Computed longitudinal speed of sound, transverse speed of sound and mean nearest-neighbour distance of crystals of space group C2/m

Each row holds one of 11 crystals of space group C2/m. The columns give longitudinal speed of sound, transverse speed of sound and mean nearest-neighbour distance. The values come from calculations with PET-MAD-S 1.6 in UPET 0.3.1.

```
crystal       longitudinal speed of sound (km/s)  transverse speed of sound (km/s)  mean nearest-neighbour distance (Å)
Cs2LaYZn2Te6                                2.57                             1.485                                2.946
CdPb5Te6                                    2.86                             1.543                                3.195
SnPb3Te4                                    2.96                             1.650                                3.233
Pb6Te2SeS3                                  3.20                             1.750                                3.036
NaCu3S2                                     3.92                             1.907                                2.366
Y2AlGe2Sn                                   4.64                             2.622                                2.842
TaNbC2                                      6.14                             3.453                                2.227
HfTiN2                                      6.51                             3.781                                2.156
MgZn2C3N6                                   6.79                             3.334                                1.462
Zr5NbN6                                     7.11                             3.966                                2.263
SiGeSn2O8                                   8.03                             4.487                                1.857
```

Of the crystals in the table, SnPb3Te4 has the largest mean nearest-neighbour distance, at 3.233 Å. The smallest mean nearest-neighbour distance belongs to MgZn2C3N6, at 1.462 Å. The mean nearest-neighbour distance and the longitudinal speed of sound tend to move in opposite directions in this table. Compare SnPb3Te4 with Cs2LaYZn2Te6. The mean nearest-neighbour distance of SnPb3Te4 is larger: 3.233 Å against 2.946 Å. The longitudinal speed of sound of SnPb3Te4 is higher: 2.96 km/s against 2.57 km/s. Another departure from the tendency involves Zr5NbN6 and HfTiN2. Of the two, Zr5NbN6 has the larger mean nearest-neighbour distance (2.263 Å versus 2.156 Å). Its longitudinal speed of sound is higher, however, with 7.11 km/s versus 6.51 km/s for HfTiN2.